## Density of states near the Fermi level and density of crystals of three elements

The table below lists the density of states near the Fermi level and density of 8 crystals of three elements, calculated with PBEsol in Quantum ESPRESSO. The mean atomic mass is not a result of the calculations. It follows directly from the formula.

| crystal | DOS within 0.2 eV of the Fermi level (states/eV per atom) | density (g/cm³) | mean atomic mass (u) |
|---|---|---|---|
| TaNbS5 (I4mm) | 0.438 | 3.07 | 62.02 |
| Al6CuPt2 (P-3m1) | 0.339 | 6.84 | 68.40 |
| MgAuF3 (cubic perovskite) | 0.710 | 7.63 | 55.65 |
| AgHg2F3 (P-3m1) | 0.272 | 10.50 | 94.34 |
| LiPd2Pb (Heusler) | 0.424 | 10.92 | 106.75 |
| In4NiAg (I422) | 0.458 | 8.75 | 104.31 |
| Mg2HgO3 (I4/mmm) | 0.057 | 7.14 | 49.53 |
| ZnNiPd2 (P4/mmm) | 0.782 | 10.69 | 84.23 |

The highest density belongs to LiPd2Pb, at 10.92 g/cm³. The lowest belongs to TaNbS5, at 3.07 g/cm³. As a rule, the mean atomic mass tends to be higher where the density is higher. An example that does not fit is MgAuF3, whose density (7.63 g/cm³) is higher than that of Al6CuPt2 (6.84 g/cm³), although its mean atomic mass (55.65 u) is lower than that of Al6CuPt2 (68.40 u). Al6CuPt2 is less dense than MgAuF3 even though its atoms are heavier. The reason is that they take up more room, with a volume per atom of 16.6 Å³ against 12.1 Å³, and density is the mean atomic mass divided by the volume per atom.